**Results for crystals that contain zinc: density and volume per atom**

Using VASP at the PBE level, the density and volume per atom were computed for 7 crystals that contain zinc, and the table below reports them. No calculation is needed for the mean atomic mass, since it follows from the formula alone. The densities here are likely slightly too low, since PBE usually gives volumes slightly larger than measured.

```
crystal             mean atomic mass (u)  density (g/cm³)  volume per atom (Å³)
Zn2AuSn2 (Ccc2)                    113.0             8.51                  22.1
LiLa2ZnIn2 (P-6m2)                  96.6             6.08                  26.4
Sr2Zn5Cd5 (P-6m2)                   88.7             6.48                  22.7
Zn3Cd2S5 (R3m)                      58.1             4.30                  22.5
Zn2CdSnO4 (P4mm)                    53.2             5.53                  16.0
MgZn2CdS4 (P-42m)                   49.5             3.69                  22.3
ZnCuS2 (Pmc2_1)                     48.3             4.22                  19.0
```

Comparing the columns shows that a higher mean atomic mass mostly accompanies a higher density, even if the pattern has exceptions. The comparison between Sr2Zn5Cd5 and LiLa2ZnIn2 departs from this pattern, since Sr2Zn5Cd5 has the higher density, 6.48 g/cm³ against 6.08 g/cm³, while its mean atomic mass is lower, 88.7 u against 96.6 u. Although its atoms are heavier, LiLa2ZnIn2 is the less dense of the two because they take up more room, with a volume per atom of 26.4 Å³ against 22.7 Å³ for Sr2Zn5Cd5. Since density is the mean atomic mass divided by the volume per atom, the larger volume accounts for the difference. Of the crystals in the table, Zn2AuSn2 has the highest density, at 8.51 g/cm³, and MgZn2CdS4 the lowest density, at 3.69 g/cm³. For the 3 entries that contain sulfur, the density averages 4.07 g/cm³, compared with 6.65 g/cm³ for all other entries.